Listed below are 11 crystals that contain scandium and their volume per atom and formation energy, each computed in GPAW 26.7.0 with LDA.

```
crystal       structure  volume per atom (Å³)  formation energy (eV/atom)
ScNbO4             P2/c                11.081                      −3.499
ScZnAlO4           Imma                10.243                      −3.078
YSc2InN4           P4mm                12.019                      −1.623
Sc2GeTe2Se2       I-4m2                24.354                      −0.982
ScCoSi             Pnma                13.785                      −0.955
Sc3RhRu2          P-3m1                15.453                      −0.723
CaScGeH           P-6m2                18.079                      −0.643
Sc3Ag2Ir          P-3m1                17.515                      −0.570
YScGa10Co2         Pmmm                15.638                      −0.539
ScIn3        Cu3Au type                21.104                      −0.418
Sc3Ga3In2         P-6m2                19.733                      −0.377
```

In general, the volume per atom is larger where the formation energy is higher. Compare YScGa10Co2 and Sc2GeTe2Se2: the formation energy is higher for YScGa10Co2 (−0.539 eV/atom against −0.982 eV/atom), whereas the volume per atom of YScGa10Co2 is smaller (15.638 Å³ against 24.354 Å³). This does not follow the tendency. Of the crystals listed, Sc2GeTe2Se2 has the largest volume per atom, 24.354 Å³, and ScZnAlO4 has the smallest volume per atom, 10.243 Å³.